We report here the volume per atom and static permittivity of 9 crystals that contain cadmium, as calculated at the PBEsol level in Quantum ESPRESSO. The column for mean atomic mass requires no calculation, since it is fixed by the formula of each crystal.

| crystal | volume per atom (Å³) | static relative permittivity | mean atomic mass (u) |
|---|---|---|---|
| MgCd3SeS3 (R3m) | 25.042 | 9.19 | 67.1 |
| Cd2P3I (C2/c) | 23.366 | 18.93 | 74.1 |
| MgZnCdS3 (P3m1) | 22.123 | 8.56 | 49.7 |
| Mg2Zn3CdS6 (P31m) | 21.154 | 8.37 | 45.8 |
| MgZn2CdS4 (P3m1) | 21.343 | 8.59 | 49.5 |
| CdPb3F8 (Pm-3m) | 15.929 | 19.98 | 73.8 |
| Mg3CdF8 (C2/m) | 11.986 | 6.40 | 28.1 |
| Mg3CdS4 (P-43m) | 23.058 | 7.29 | 39.2 |
| Zn2CdS3 (P3m1) | 20.947 | 9.49 | 56.6 |

A higher mean atomic mass is, on the whole, accompanied by a higher static permittivity. This tendency is not without exceptions. MgCd3SeS3 has a higher mean atomic mass than Zn2CdS3 (67.1 u against 56.6 u), yet its static permittivity is lower (9.19 against 9.49). Crystals that contain magnesium, of which there are 6, show a mean static permittivity of 8.07, against 16.13 for the rest of the table. The highest static permittivity in the table is that of CdPb3F8 (19.98), and the lowest is that of Mg3CdF8 (6.40).